**Surface energy and mean nearest-neighbour distance across a set of films with (100) faces**

Listed below are surface energy and mean nearest-neighbour distance of 13 films with (100) faces. Every value was calculated with PET-MAD-S 1.6 using UPET 0.3.1.

| crystal | crystal structure | film | surface energy (J/m²) | mean nearest-neighbour distance (Å) |
|---|---|---|---|---|
| YPd2Sb2(100) | P4/nmm | 8.9 Å | 0.68 | 2.7284 |
| ZnCd4Te5(100) | Imm2 | 4.6 Å | 0.24 | 2.6913 |
| TiAl2(100) | Cmmm | 5.9 Å | 1.90 | 2.7379 |
| Ti2CN(100) | Pmmn | 7.5 Å | 3.58 | 2.0435 |
| SrPd2P2(100) | I4/mmm | 6.3 Å | 0.95 | 2.4859 |
| Si2GeC(100) | Pmn2_1 | 8.5 Å | 1.20 | 1.9898 |
| NbMoSi4(100) | Cmmm | 9.2 Å | 2.14 | 2.5786 |
| Sc2O3(100) | C2/m | 10.8 Å | 1.36 | 2.0609 |
| Ti2SeS(100) | Imm2 | 6.6 Å | 1.44 | 2.4688 |
| Pd4S(100) | P-42_1c | 7.7 Å | 1.42 | 2.2672 |
| YTeF(100) | P4/nmm | 8.1 Å | 0.42 | 2.5577 |
| TiPt(100) | Pmma | 11.6 Å | 1.91 | 2.6682 |
| IrSi(100) | Pnma | 5.5 Å | 2.68 | 2.3413 |

- Ti2CN(100) shows the highest surface energy here (3.58 J/m²), ZnCd4Te5(100) the lowest (0.24 J/m²).
- The surface energy does not follow the mean nearest-neighbour distance in any clear way across these crystals.
- The mean nearest-neighbour distance hardly separates Ti2CN(100) (2.0435 Å) from Sc2O3(100) (2.0609 Å). Their surface energy, however, does: 3.58 J/m² for Ti2CN(100) and 1.36 J/m² for Sc2O3(100).
- On average, the surface energy is 2.21 J/m² for the 4 crystals that contain titanium and 1.23 J/m² for the others.